Computed minimum direct gap, electron affinity, ionisation energy and mean nearest-neighbour distance for single layers

For 12 single layers, the table reports the minimum direct gap, electron affinity, ionisation energy and mean nearest-neighbour distance as calculated with r2SCAN in the unnamed plane-wave code.

```json
[
  {"crystal": "ZrTiSe4", "minimum direct gap (eV)": 0.415, "electron affinity (eV)": 5.43, "ionisation energy (eV)": 5.8, "mean nearest-neighbour distance (Å)": 2.60},
  {"crystal": "ZrSe2", "minimum direct gap (eV)": 1.458, "electron affinity (eV)": 5.11, "ionisation energy (eV)": 6.0, "mean nearest-neighbour distance (Å)": 2.70},
  {"crystal": "Zr2PtSe3S3", "minimum direct gap (eV)": 1.085, "electron affinity (eV)": 4.91, "ionisation energy (eV)": 6.0, "mean nearest-neighbour distance (Å)": 2.53},
  {"crystal": "HfSe2", "minimum direct gap (eV)": 1.828, "electron affinity (eV)": 4.90, "ionisation energy (eV)": 5.9, "mean nearest-neighbour distance (Å)": 2.68},
  {"crystal": "In2Sb4Te9", "minimum direct gap (eV)": 0.312, "electron affinity (eV)": 4.79, "ionisation energy (eV)": 5.1, "mean nearest-neighbour distance (Å)": 2.98},
  {"crystal": "HfTeS", "minimum direct gap (eV)": 0.885, "electron affinity (eV)": 4.58, "ionisation energy (eV)": 4.9, "mean nearest-neighbour distance (Å)": 2.66},
  {"crystal": "Ga2Sb4Te9", "minimum direct gap (eV)": 0.594, "electron affinity (eV)": 4.49, "ionisation energy (eV)": 5.0, "mean nearest-neighbour distance (Å)": 2.86},
  {"crystal": "BiSb3Te4Se2", "minimum direct gap (eV)": 1.133, "electron affinity (eV)": 4.34, "ionisation energy (eV)": 5.2, "mean nearest-neighbour distance (Å)": 2.97},
  {"crystal": "MgZnBr4", "minimum direct gap (eV)": 4.290, "electron affinity (eV)": 3.40, "ionisation energy (eV)": 7.5, "mean nearest-neighbour distance (Å)": 2.64},
  {"crystal": "ZnI2", "minimum direct gap (eV)": 3.402, "electron affinity (eV)": 3.04, "ionisation energy (eV)": 6.3, "mean nearest-neighbour distance (Å)": 2.63},
  {"crystal": "MgSn2O3", "minimum direct gap (eV)": 2.602, "electron affinity (eV)": 2.57, "ionisation energy (eV)": 5.1, "mean nearest-neighbour distance (Å)": 2.10},
  {"crystal": "AlCl3", "minimum direct gap (eV)": 6.309, "electron affinity (eV)": 2.00, "ionisation energy (eV)": 8.3, "mean nearest-neighbour distance (Å)": 2.33}
]
```

No crystal here exceeds AlCl3 in minimum direct gap (6.309 eV), and none falls below In2Sb4Te9 (0.312 eV). The ionisation energy and the minimum direct gap mostly rise together: a higher ionisation energy usually comes with a larger minimum direct gap.

One exception involves Zr2PtSe3S3 and MgSn2O3. The ionisation energy of Zr2PtSe3S3 (6.0 eV) exceeds that of MgSn2O3 (5.1 eV), while its minimum direct gap (1.085 eV) is smaller than that of MgSn2O3 (2.602 eV). Likewise, In2Sb4Te9 has a higher ionisation energy than HfTeS (5.1 eV against 4.9 eV) and still a smaller minimum direct gap (0.312 eV against 0.885 eV).